# Point defects in crystals that contain indium: density of states near the Fermi level and defect formation energy

Below are 9 point defects in crystals that contain indium. For each one the table gives the density of states near the Fermi level and defect formation energy, as calculated with LDA in Quantum ESPRESSO.

| crystal | crystal structure | defect | DOS within 0.4 eV of the Fermi level (states/eV per atom) | defect formation energy (eV) |
|---|---|---|---|---|
| AlInSbN | R3m | F interstitial, cell of 29 atoms | 0.24 | −3.58 |
| In3Sb | Cu3Au type | O interstitial, cell of 33 atoms | 0.45 | −2.41 |
| In2Bi | P6_3/mmc | Bi-on-In antisite (14-fold site), cell of 36 atoms | 0.47 | 0.06 |
| InAgAu3 | P3m1 | Au vacancy (next to 3 Ag, 6 Au and 2 In), cell of 29 atoms | 0.29 | 0.38 |
| Ga3InAs2N2 | Amm2 | Ga vacancy (site 1 of 2), cell of 31 atoms | 0.16 | 0.52 |
| In2Pt10AsP | Pmmm | As-on-In antisite, cell of 28 atoms | 0.31 | 1.97 |
| LiInO | Cmmm | O vacancy, −0.8% biaxial strain in the (110) plane, cell of 23 atoms | 0.17 | 2.38 |
| Al3InC3 | P-6m2 | Al vacancy (4-fold site), cell of 27 atoms | 0.23 | 2.43 |
| Ti4AlInC2 | P-6m2 | In vacancy, cell of 31 atoms | 0.49 | 2.54 |

No clear pattern connects density of states near the Fermi level with defect formation energy across the table. For density of states near the Fermi level, the extremes are the In vacancy in Ti4AlInC2 (0.49 states/eV per atom), with the highest value, and the Ga vacancy in Ga3InAs2N2 (0.16 states/eV per atom), with the lowest value. All defects are neutral, and their energies refer to atoms exchanged with the pure elements.